## Reading a table of films with (100) faces that contain oxygen: ionisation energy, band gap and electron affinity

Here 9 films with (100) faces that contain oxygen are set out with their ionisation energy, band gap and electron affinity. None of these figures is measured: each was computed with optB88-vdW in SIESTA. All geometries were taken from earlier relaxations with PBEsol.

```
crystal,crystal structure,film,ionisation energy (eV),band gap (eV),electron affinity (eV)
GeSnO4(100),P-42_1m,4.6 Å,8.3,2.3,6.0
HfGeO4(100),Cmmm,13.1 Å,8.0,1.1,6.9
ZrO2(100),Pca2_1,5.3 Å,7.3,3.7,3.6
Ga2O3(100),C2/m,11.9 Å,7.3,2.2,5.1
LaNbSi2O8(100),I-4m2,3.4 Å,6.8,1.2,5.6
Sr2ZrHfO6(100),I4/m,11.5 Å,6.0,3.9,2.1
SrZrO3(100),Pnma,5.8 Å,5.0,3.6,1.4
Hf2N2O(100),C2/m,17.8 Å,4.9,1.9,2.9
BaZnSO(100),Cmcm,3.9 Å,4.6,3.1,1.5
```

The largest band gap in the table belongs to Sr2ZrHfO6(100), at 3.9 eV, and the smallest to HfGeO4(100), at 1.1 eV. As a general tendency, where the band gap is larger, the electron affinity is smaller.

This does not hold for every pair. Although the band gap of GeSnO4(100) (2.3 eV) is larger than that of Hf2N2O(100) (1.9 eV), the electron affinity of GeSnO4(100) is larger: 6.0 eV against 2.9 eV. If we group together the 3 crystals that contain zirconium, their band gaps average 3.7 eV. The other crystals average 2.0 eV.